# Calculated mean nearest-neighbour distance, band gap and density for crystals that contain cadmium

We calculated mean nearest-neighbour distance, band gap and density for 10 crystals that contain cadmium with PBEsol, using VASP 6.6.1, and put the results in the table below.

```json
[
  {"crystal": "Cd2Sn2C3 (R3m)", "mean nearest-neighbour distance (Å)": 2.215, "band gap (eV)": 0.000, "density (g/cm³)": 7.1},
  {"crystal": "Mg3CdTe4 (Amm2)", "mean nearest-neighbour distance (Å)": 2.778, "band gap (eV)": 1.711, "density (g/cm³)": 4.1},
  {"crystal": "ErYCdHg (F-43m)", "mean nearest-neighbour distance (Å)": 3.185, "band gap (eV)": 0.000, "density (g/cm³)": 9.5},
  {"crystal": "Al5Cd3 (P2/m)", "mean nearest-neighbour distance (Å)": 2.875, "band gap (eV)": 0.000, "density (g/cm³)": 5.3},
  {"crystal": "Cd5Se2S3 (Cm)", "mean nearest-neighbour distance (Å)": 2.547, "band gap (eV)": 0.721, "density (g/cm³)": 5.2},
  {"crystal": "Zn2Be3Cd2Se7 (R3m)", "mean nearest-neighbour distance (Å)": 2.331, "band gap (eV)": 1.153, "density (g/cm³)": 5.2},
  {"crystal": "Zn2CdTe3 (C222)", "mean nearest-neighbour distance (Å)": 2.690, "band gap (eV)": 0.230, "density (g/cm³)": 6.5},
  {"crystal": "V12CdHgGe2 (Fm-3)", "mean nearest-neighbour distance (Å)": 2.375, "band gap (eV)": 0.000, "density (g/cm³)": 8.0},
  {"crystal": "MgZnCd2Hg2O6 (Cm)", "mean nearest-neighbour distance (Å)": 2.066, "band gap (eV)": 0.000, "density (g/cm³)": 7.5},
  {"crystal": "Cd4HgTe3Se2 (Imm2)", "mean nearest-neighbour distance (Å)": 2.731, "band gap (eV)": 0.146, "density (g/cm³)": 6.2}
]
```

Density and band gap mostly pull in opposite directions in this table. One exception is Zn2CdTe3 against Al5Cd3: Zn2CdTe3 has the higher density (6.5 g/cm³ versus 5.3 g/cm³), but its band gap is larger, 0.230 eV versus 0.000 eV. If you split off the 4 crystals that contain mercury, their average band gap is 0.036 eV, compared with 0.636 eV for the others. Al5Cd3 and Cd5Se2S3 have nearly the same density, 5.3 g/cm³ and 5.2 g/cm³, but their band gap differs clearly: 0.000 eV against 0.721 eV.

Not all of these crystals are known to be makeable. Some exist only on paper, and calculations like these don't settle the question.